### Effective hole mass, lattice parameter b, lattice parameter a and bulk modulus in a set of crystals of space group Immm that contain nitrogen

The following table covers 6 crystals of space group Immm that contain nitrogen. Their effective hole mass, lattice parameter b, lattice parameter a and bulk modulus are not measured values but results of PBEsol calculations that I carried out with the unnamed code.

```
crystal   hole mass (mₑ)  b (Å)  a (Å)  bulk modulus (GPa)
Sc3Al2N5            0.40  4.383  3.032                 227
Sc2AlN3             0.40  4.413  3.058                 222
Sc4GaN5             0.41  4.458  3.130                 213
AlIn2N3             0.53  4.513  3.133                 198
Sc4InN5             0.47  4.505  3.193                 206
Y2AlN3              0.42  4.783  3.240                 180
```

Of the crystals in the table, Sc3Al2N5 has the highest bulk modulus (227 GPa) and Y2AlN3 the lowest (180 GPa). Without exception, the crystal ranked first by bulk modulus is ranked last by lattice parameter b, and so on through the table.